Calculated gap between filled and empty levels and maximum atomic spin moment for point defects in crystals that contain caesium

We calculated the gap between filled and empty levels and maximum atomic spin moment for 12 point defects in crystals that contain caesium, using PBE in SIESTA, and collected the results in the table that follows.

```json
[
  {"crystal": "CsF", "crystal structure": "rock salt", "defect": "Cs vacancy, cell of 31 atoms", "gap between filled and empty levels (eV)": 0.00, "max. spin moment of an atom (μB)": 0.085},
  {"crystal": "Cs2SnCl6", "crystal structure": "Fm-3m", "defect": "Al-doped, cell of 36 atoms", "gap between filled and empty levels (eV)": 0.00, "max. spin moment of an atom (μB)": 0.149},
  {"crystal": "Cs3RbF4", "crystal structure": "Pm-3m", "defect": "F vacancy (next to 4 Cs and 2 Rb), cell of 31 atoms", "gap between filled and empty levels (eV)": 0.00, "max. spin moment of an atom (μB)": 0.129},
  {"crystal": "CsNaH2O2", "crystal structure": "Pm", "defect": "Na vacancy, cell of 47 atoms", "gap between filled and empty levels (eV)": 0.00, "max. spin moment of an atom (μB)": 0.260},
  {"crystal": "CsReO4", "crystal structure": "I4_1/amd", "defect": "Mo-doped, cell of 24 atoms", "gap between filled and empty levels (eV)": 0.03, "max. spin moment of an atom (μB)": 0.249},
  {"crystal": "Cs3Sb2Br9", "crystal structure": "P-3m1", "defect": "H interstitial, cell of 29 atoms", "gap between filled and empty levels (eV)": 0.36, "max. spin moment of an atom (μB)": 0.609},
  {"crystal": "Cs2Tl2Cl3F3", "crystal structure": "R3m", "defect": "Si-doped, cell of 30 atoms", "gap between filled and empty levels (eV)": 0.36, "max. spin moment of an atom (μB)": 0.506},
  {"crystal": "Cs2CrAgCl6", "crystal structure": "P-3m1", "defect": "Cl vacancy, cell of 29 atoms", "gap between filled and empty levels (eV)": 0.46, "max. spin moment of an atom (μB)": 3.676},
  {"crystal": "CsKPdBr4", "crystal structure": "Pmmm", "defect": "Pd vacancy, cell of 27 atoms", "gap between filled and empty levels (eV)": 0.48, "max. spin moment of an atom (μB)": 0.478},
  {"crystal": "Cs3AlO3", "crystal structure": "P2_1/c", "defect": "P-doped, cell of 28 atoms", "gap between filled and empty levels (eV)": 0.55, "max. spin moment of an atom (μB)": 0.760},
  {"crystal": "CsCdF3", "crystal structure": "R-3m", "defect": "14.3% Au, +3% biaxial strain in the (111) plane", "gap between filled and empty levels (eV)": 0.65, "max. spin moment of an atom (μB)": 0.564},
  {"crystal": "CsHSO4", "crystal structure": "P2_1/c", "defect": "F-doped, cell of 28 atoms", "gap between filled and empty levels (eV)": 1.24, "max. spin moment of an atom (μB)": 0.410}
]
```

Looking across the table, a larger maximum atomic spin moment tends to come with a larger gap between filled and empty levels. The tendency does not hold for every pair. The H interstitial in Cs3Sb2Br9 has the larger maximum atomic spin moment (0.609 μB against 0.410 μB for F-doped CsHSO4), yet its gap between filled and empty levels of 0.36 eV is smaller than that of F-doped CsHSO4, at 1.24 eV. Comparing the Cl vacancy in Cs2CrAgCl6 with CsCdF3 with 14.3% Au gives another case that breaks the pattern, since the Cl vacancy in Cs2CrAgCl6 has the larger maximum atomic spin moment, 3.676 μB compared with 0.564 μB, and yet its gap between filled and empty levels of 0.46 eV is smaller than the 0.65 eV of CsCdF3 with 14.3% Au.